Here are the longitudinal speed of sound, mean nearest-neighbour distance and minimum optical phonon frequency I calculated for 18 crystals of space group P6_3/mmc, using PET-OMAD-S as implemented in UPET.

```
crystal	longitudinal speed of sound (km/s)	mean nearest-neighbour distance (Å)	min. optical phonon at Γ (cm⁻¹)
KAuTe	2.78	3.0133	29
GaSn2N	3.51	2.5889	23
LaInGe	3.68	2.8817	-61
GaInSe3	3.81	2.5865	-125
Al3Sn	4.11	2.9068	53
Li2CuSb	4.24	2.6332	-105
KO	4.52	2.1233	80
SrHCl	4.85	2.5974	85
Cu	4.89	2.5186	77
Sn2CS	4.90	2.5317	21
GaInS3	4.96	2.4493	-142
Hf2SN2	5.26	2.2345	51
Hf4AlN3	5.28	2.3187	36
Sc2Ge	5.36	2.7913	127
CaGa2P2	5.72	2.5090	59
Li2CuP	6.02	2.4200	-92
GaInO3	6.48	1.9930	83
LiAlC	7.97	2.1823	-89
```

The longitudinal speed of sound and the mean nearest-neighbour distance broadly run against each other here, so that a higher longitudinal speed of sound usually comes with a smaller mean nearest-neighbour distance. Sc2Ge and KO go against the trend. With a longitudinal speed of sound of 5.36 km/s, Sc2Ge lies above KO at 4.52 km/s, while its mean nearest-neighbour distance is larger, at 2.7913 Å against 2.1233 Å. A similar longitudinal speed of sound does not guarantee a similar mean nearest-neighbour distance: Hf4AlN3 and Sc2Ge have longitudinal speeds of sound of 5.28 km/s and 5.36 km/s but mean nearest-neighbour distances of 2.3187 Å and 2.7913 Å. Take GaInO3 6.48 km/s, GaInS3 4.96 km/s, GaInSe3 3.81 km/s, where one element moves down its group and the rest stay the same. The longitudinal speed of sound goes down at every step.

When you go through the phonon frequencies in the table, keep in mind that a negative number marks an imaginary mode, which means this form of the structure is not stable.